Table of minimum direct gaps for crystals that contain oxygen

The table below lists the minimum direct gaps I have calculated so far for 10 crystals that contain oxygen, using PBE in VASP 6.6.1. The starting point was a set of structures relaxed earlier with PBEsol. Mean atomic masses follow from the formulas alone. They are not output of the calculations.

```
crystal            mean atomic mass (u)  minimum direct gap (eV)
TiO2 (rutile)                        27                     1.85
Y2ReO5 (P4/n)                        56                     0.86
Na6WSnO8 (P2)                        36                     2.66
LiNbO2 (P6_3/mmc)                    33                     1.68
Zr4TiO10 (R-3m)                      38                     2.17
ZrHfO4 (Pmmn)                        56                     4.24
SiGeN2O (P2_1)                       29                     3.87
ZnS2O5 (Pbcn)                        26                     3.47
Nb2O5 (Pmm2)                         38                     2.07
LaN3O6 (R3m)                         28                     2.33
```

Knowing the minimum direct gap of a crystal here tells me little about its mean atomic mass. Of the crystals in the table, ZrHfO4 has the largest minimum direct gap (4.24 eV) and Y2ReO5 the smallest minimum direct gap (0.86 eV).